Calculated minimum direct gap, shear modulus and Debye temperature of crystals of space group C2

We computed the minimum direct gap, shear modulus and Debye temperature of 11 crystals of space group C2 with r2SCAN in the unnamed code. The values are listed below.

```
crystal     minimum direct gap (eV)  shear modulus (GPa)  elastic Debye temperature (K)
In2Au2SeS3                      1.8                   12                         153.77
In2Ag2SeS3                      0.7                   15                         193.55
In2Cu2Te3S                      0.4                   23                         219.96
Sn2CO6                          2.4                   18                         262.52
Zn2Ge2Sb3P                      0.4                   36                         289.08
Ga6Sb2AsP3                      0.8                   46                         353.93
LaYTa2O8                        4.8                   68                         421.12
Si5Ge6Sn                        0.8                   58                         428.37
ScInSi2O7                       4.3                   73                         609.73
ScGaSi2O7                       4.9                   78                         668.07
ScAlSi2O7                       5.3                   82                         739.27
```

Looking down the table, one sees that the Debye temperature mostly follows the shear modulus: crystals with a higher shear modulus usually have a higher Debye temperature. In2Cu2Te3S is an exception to this trend: its shear modulus is higher than that of Sn2CO6 (23 GPa against 18 GPa), yet its Debye temperature is lower (219.96 K against 262.52 K). The highest shear modulus in the table belongs to ScAlSi2O7, with 82 GPa, and the lowest shear modulus to In2Au2SeS3, with 12 GPa. The mean shear modulus is 78 GPa for the 3 crystals that contain scandium and 34 GPa for all other entries. The series ScAlSi2O7 82 GPa, ScGaSi2O7 78 GPa, ScInSi2O7 73 GPa differs in a single element, taken from successive rows of one group, and the shear modulus drops steadily along it.